## Table of distance to the site's neighbours, change in volume per atom and maximum gap near the Fermi level for point defects in crystals that contain sulfur

Below are the distance to the site's neighbours, change in volume per atom and maximum gap near the Fermi level of 18 point defects in crystals that contain sulfur. Each value was computed with PBEsol in VASP.

| crystal | crystal structure | defect | mean distance to neighbours (Å) | change in volume (%) | max. gap near the Fermi level (eV) |
|---|---|---|---|---|---|
| Cs2S3 | Cmc2_1 | P-doped, cell of 30 atoms | 2.0844 | 0.6 | 0.6 |
| Cd3HgS4 | P-43m | Ga-doped, cell of 32 atoms | 2.3241 | -0.5 | 0.6 |
| Al2PbS4 | Cccm | Zn-doped, cell of 28 atoms | 2.3391 | -1.4 | 2.5 |
| CsRbSCl6 | F-43m | Se-doped, cell of 36 atoms | 2.4070 | 0.8 | 2.2 |
| ZnS | P6_3mc | 6.25% Au | 2.4215 | 0.7 | 1.6 |
| ZnGeCS | I2_12_12_1 | Se-doped, cell of 32 atoms | 2.4412 | 1.0 | 0.4 |
| Zn2SeS | P-4m2 | Ag-doped, cell of 32 atoms | 2.4630 | 0.8 | 1.4 |
| Ag3AsS3 | R3c | Sb-doped, cell of 28 atoms | 2.4907 | 1.3 | 0.8 |
| ZnCdSeS | Pmm2 | Ag-doped, cell of 32 atoms | 2.5192 | -0.9 | 0.8 |
| Mg8SeS7 | P3m1 | 4.76% P | 2.5358 | 0.5 | 2.5 |
| Zn8SeS7 | P3m1 | 14.3% Cl | 2.6252 | 3.9 | 0.6 |
| Li2NbAgS4 | P-42m | 6.25% Br | 2.7819 | 1.1 | 1.7 |
| GePbTeS | R3m | Bi-doped, cell of 28 atoms | 2.7940 | -0.4 | 0.3 |
| Na2Cd3S4 | P-43m | Sr-doped, cell of 36 atoms | 2.8086 | 2.7 | 1.3 |
| Mg3Pb3SeS5 | P3m1 | In-doped, cell of 48 atoms | 2.8837 | -0.6 | 0.5 |
| RbYSO | Pmm2 | Te-doped, cell of 32 atoms | 2.9143 | 2.2 | 1.1 |
| BaS | rock salt | 12.5% La | 2.9732 | -4.0 | 1.7 |
| Cd5Te4S | R3m | I-doped, cell of 30 atoms | 3.0218 | 1.8 | 0.3 |

Here the distance to the site's neighbours and the change in volume per atom do not vary together in any recognizable way. No crystal in the table exceeds the distance to the site's neighbours of I-doped Cd5Te4S, which is 3.0218 Å, and none falls below that of P-doped Cs2S3, which is 2.0844 Å.